The data cover 12 point defects in crystals that contain phosphorus. Their maximum gap near the Fermi level, maximum shift of a host atom and outward shift of the neighbours were computed in VASP at the PBEsol level.

```
crystal	crystal structure	defect	max. gap near the Fermi level (eV)	max. shift of a host atom (Å)	mean outward shift of neighbours (Å)
In4As3P	P-43m	P vacancy, cell of 31 atoms	0.42	0.25	-0.250
Al5GaP6	P31m	P vacancy (site 1 of 3), cell of 35 atoms	0.82	0.30	-0.214
Ga3InAs2P2	Pmm2	P vacancy (next to 2 Ga and 2 In), +1% biaxial strain in the (001) plane, cell of 31 atoms	0.35	0.51	-0.179
GaIn2P3	P3m1	Ga vacancy, cell of 23 atoms	0.67	0.50	-0.165
NaZnP	P4/nmm	P vacancy, cell of 23 atoms	0.26	0.11	-0.108
Al3Tl3SbAs2P3	P31m	As-on-Tl antisite (next to 1 As and 3 P), cell of 36 atoms	0.31	0.13	-0.069
Al5GaAs3P3	P3m1	P-on-As antisite (site 2 of 3), cell of 48 atoms	1.16	0.08	-0.059
GaAlP2	P3m1	P-on-Al antisite, cell of 36 atoms	0.35	0.09	-0.002
CaZn2P2	P-3m1	Zn vacancy, cell of 29 atoms	0.72	0.12	0.000
Al2Ga3P5	R3m	Al-on-Ga antisite (site 1 of 3), cell of 30 atoms	1.38	0.01	0.006
Al2Ga3As3P2	R3m	As-on-P antisite (next to 3 Al and 1 Ga), cell of 30 atoms	0.94	0.06	0.062
Ga2In3AsP4	R3m	As-on-P antisite (site 4 of 4), cell of 30 atoms	0.45	0.07	0.065
```

The largest value of the outward shift of the neighbours is 0.065 Å, for the As-on-P antisite in Ga2In3AsP4. The smallest is -0.250 Å, for the P vacancy in In4As3P. In most cases, the crystal with the larger maximum shift of a host atom has the smaller outward shift of the neighbours. Some pairs break this pattern. The P vacancy in Ga3InAs2P2 and the P vacancy in In4As3P go against this tendency. The P vacancy in Ga3InAs2P2 has the larger maximum shift of a host atom of the two (0.51 Å against 0.25 Å). Yet its outward shift of the neighbours is larger (-0.179 Å against -0.250 Å).